Crystals of three elements: Debye temperature, Poisson's ratio and density

For 17 crystals of three elements, Debye temperature, Poisson's ratio and density as calculated with PET-OMAD-S using UPET. Mean atomic mass comes from the formula alone.

```
crystal    structure  elastic Debye temperature (K)  Poisson's ratio  mean atomic mass (u)  density (g/cm³)
KBC7            Amm2                          825.8           0.2283                  14.9            1.907
Na3Li3Sb2      P-6m2                          236.1           0.2633                  41.7            2.837
Si9SnC2           Cm                          358.3           0.3850                  33.0            3.285
Sc2GeS4         Cccm                          425.1           0.2530                  41.5            3.457
Na2IBr        P4/mmm                          181.4           0.2607                  63.2            3.533
ZrSi7C8           Pm                          847.3           0.2507                  24.0            3.606
Mg3CdTe4          Pm                          171.3           0.3554                  87.0            4.302
WMo2O9         P-3m1                          655.5           0.2743                  43.3            5.257
GaInSe3     P6_3/mmc                          194.5           0.3790                  84.3            5.692
Zn5Hg3S8          Pm                          248.2           0.3393                  74.1            5.770
CuAgI2         P-4m2                          135.3           0.3921                 106.3            5.912
GeSnPb4         P3m1                          115.8           0.3585                 170.0            7.652
LuHO2         Pmn2_1                          409.2           0.2617                  52.0            7.956
Nb8CN7          C2/m                          677.3           0.2595                  53.3            8.438
In2AuSb2         P-1                          127.2           0.4100                 134.0            9.043
WSiGe           C2/m                          505.0           0.1950                  94.9           11.134
In2Pt8P       P4/mmm                          247.5           0.3715                 165.6           17.558
```

On the whole, the higher the Poisson's ratio, the lower the Debye temperature. An exception is Si9SnC2: its Poisson's ratio is higher than that of Na2IBr (0.3850 against 0.2607), yet its Debye temperature is higher (358.3 K against 181.4 K).